## Crystals that contain selenium: mean nearest-neighbour distance, Young's modulus and bulk modulus

For 9 crystals that contain selenium, the mean nearest-neighbour distance, Young's modulus and bulk modulus are given in the following table. The values were obtained from calculations with MACE-MPA-0 in MACE 0.3.16.

| crystal | structure | mean nearest-neighbour distance (Å) | Young's modulus (GPa) | bulk modulus (GPa) |
|---|---|---|---|---|
| Cu4Hg2GeSnSe8 | Amm2 | 2.484 | 48.4 | 51.4 |
| Cs2Y2Hg2Se3S3 | Cm | 2.793 | 31.4 | 23.6 |
| Zn3Be2Se4S | R3m | 2.319 | 79.7 | 64.9 |
| Hg5Se2S3 | R3m | 2.623 | 36.7 | 43.8 |
| Mg3Cd2Se2S3 | R3m | 2.534 | 43.6 | 48.5 |
| Cu2SeO5 | C2/m | 1.775 | 43.4 | 60.9 |
| Zn3Be3Te4Se2 | P1 | 2.411 | 75.6 | 58.6 |
| ZnPb3Se4 | Pm-3m | 3.027 | 56.1 | 46.6 |
| Zn4BeSe5 | I-4 | 2.373 | 76.5 | 61.6 |

- For ZnPb3Se4, the mean nearest-neighbour distance is largest in the table, at 3.027 Å. For Cu2SeO5, it is smallest, at 1.775 Å.
- When the crystals are compared in pairs, the one with the higher bulk modulus usually has the smaller mean nearest-neighbour distance.
- The trend does not hold everywhere. Compared with Cu2SeO5, Zn3Be2Se4S has a higher bulk modulus (64.9 GPa against 60.9 GPa), but its mean nearest-neighbour distance is larger (2.319 Å against 1.775 Å).
- Clearly different values of mean nearest-neighbour distance are obtained for Cu2SeO5 (1.775 Å) and Zn4BeSe5 (2.373 Å), even though their bulk modulus is nearly the same (60.9 GPa and 61.6 GPa).